Listed below are the calculated Drude plasma energy, product of resistivity and mean free path and formation energy of 9 crystals of space group Cmmm that contain platinum. The calculations were done with PBE in VASP.

```
crystal   Drude plasma energy (eV)  resistivity × mean free path (×10⁻¹⁶ Ω m²)  formation energy (eV/atom)
NiCu2Pt                       5.56                                       7.232                      -0.031
CoCu2Pt                       5.59                                       7.568                       0.058
Al3PtRh2                      5.86                                      12.972                      -1.031
Fe2NiPt                       5.89                                       8.246                      -0.136
Co2NiPt                       6.15                                       6.555                      -0.030
FeCoPt2                       6.19                                       7.974                      -0.166
CoNiPt2                       6.36                                       5.994                      -0.090
Co2PtRh                       6.50                                       5.469                      -0.007
NiPtRu2                       7.21                                       4.351                       0.142
```

In most cases, a larger product of resistivity and mean free path goes together with a lower formation energy. The trend does not hold for CoCu2Pt and CoNiPt2. Although CoCu2Pt has the larger product of resistivity and mean free path of the two (7.568 ×10⁻¹⁶ Ω m² against 5.994 ×10⁻¹⁶ Ω m²), its formation energy is higher than that of CoNiPt2 (0.058 eV/atom against -0.090 eV/atom).